### Results: longitudinal speed of sound and mean nearest-neighbour distance for crystals that contain tin

This table holds the longitudinal speed of sound and mean nearest-neighbour distance of 7 crystals that contain tin, calculated with PET-OMAD-S in UPET.

| crystal | longitudinal speed of sound (km/s) | mean nearest-neighbour distance (Å) |
|---|---|---|
| PtSnO4 (P2/m) | 5.935 | 2.0052 |
| GeSn3C2 (I-4m2) | 4.896 | 2.2834 |
| Si2Sn (P3m1) | 5.240 | 2.4692 |
| Cu2AgSn (P2_1/m) | 3.887 | 2.6377 |
| Si6SnC3 (Cm) | 7.313 | 1.9272 |
| LuZnSn (half-Heusler) | 3.090 | 2.7965 |
| Si6GeSn2PbC6 (Pm) | 5.493 | 2.0071 |

Of all entries, LuZnSn comes out with the largest mean nearest-neighbour distance (2.7965 Å). The smallest mean nearest-neighbour distance is that of Si6SnC3, at 1.9272 Å. Sorting by longitudinal speed of sound roughly reverses the order by mean nearest-neighbour distance, since higher longitudinal speeds of sound tend to come with smaller mean nearest-neighbour distances. Si2Sn and GeSn3C2 go against this. Si2Sn has the higher longitudinal speed of sound of the two, 5.240 km/s compared with 4.896 km/s, but its mean nearest-neighbour distance, 2.4692 Å, is larger than the 2.2834 Å of GeSn3C2.